This exercise uses 8 crystals that contain lanthanum. Their densities of states near the Fermi level come from calculations with RPBE in GPAW. Structure relaxation was done earlier, with PBEsol. Note the mean atomic mass column. It is taken from the formula, not from the calculations.

| crystal | structure | mean atomic mass (u) | DOS within 0.2 eV of the Fermi level (states/eV per atom) |
|---|---|---|---|
| Ba3LaBi2 | Immm | 161.5 | 1.0 |
| Ba3LaPb2 | Immm | 160.9 | 1.0 |
| LaFeO3 | cubic perovskite | 48.6 | 0.5 |
| La2AlFeO6 | Fm-3m | 45.7 | 0.5 |
| LaNi2P2 | I4/mmm | 63.6 | 0.4 |
| La2AlFeO6 | P4/mmm | 45.7 | 0.3 |
| La2VAlO6 | P4/mmm | 45.2 | 0.2 |
| LaB2C2 | P4/mbm | 36.9 | 0.2 |

On average, the density of states near the Fermi level is 0.3 states/eV per atom for the crystals that contain aluminium, of which there are 3. It is 0.6 states/eV per atom for the rest. The mean atomic mass and the density of states near the Fermi level mostly rise together. A crystal with a higher mean atomic mass usually has a higher density of states near the Fermi level. The trend has exceptions. One is LaNi2P2. Its mean atomic mass is 63.6 u, above the 45.7 u of La2AlFeO6 (Fm-3m). But its density of states near the Fermi level, 0.4 states/eV per atom, is lower than the 0.5 states/eV per atom of La2AlFeO6 (Fm-3m).